The table gives the elastic constant C44, longitudinal speed of sound and transverse speed of sound calculated for 9 crystals that contain niobium. The calculations were performed with UPET 0.3.1 at the PET-OMAD-S level.

```
crystal    structure  C44 (GPa)  longitudinal speed of sound (km/s)  transverse speed of sound (km/s)
NbCu3Se4       P-43m       17.9                                 3.4                               2.0
Nb3W            R-3m       41.8                                 4.5                               1.8
TaNb2WC2        P3m1       56.2                                 5.3                               2.7
NbV5C3          P31m       57.8                                 7.1                               3.7
NbAl7Rh3W       P312       59.2                                 5.7                               3.0
NbGe2         I4/mmm      123.5                                 5.7                               3.4
NbAlWC        P6_3mc      140.2                                 5.8                               3.4
TaNbCN          P31m      144.0                                 6.6                               3.8
TaNb5As6       P-6m2      153.4                                 5.6                               3.2
```

The elastic constant C44 ranges from 17.9 GPa for NbCu3Se4 to 153.4 GPa for TaNb5As6. A tendency for the elastic constant C44 to be higher in crystals whose transverse speed of sound is higher can be seen in the table. Contrary to this tendency, NbV5C3 has a higher transverse speed of sound than TaNb5As6 (3.7 km/s against 3.2 km/s), while its elastic constant C44 is lower (57.8 GPa against 153.4 GPa). The 3 crystals that contain tantalum have a mean elastic constant C44 of 117.9 GPa, compared with 73.4 GPa for the others.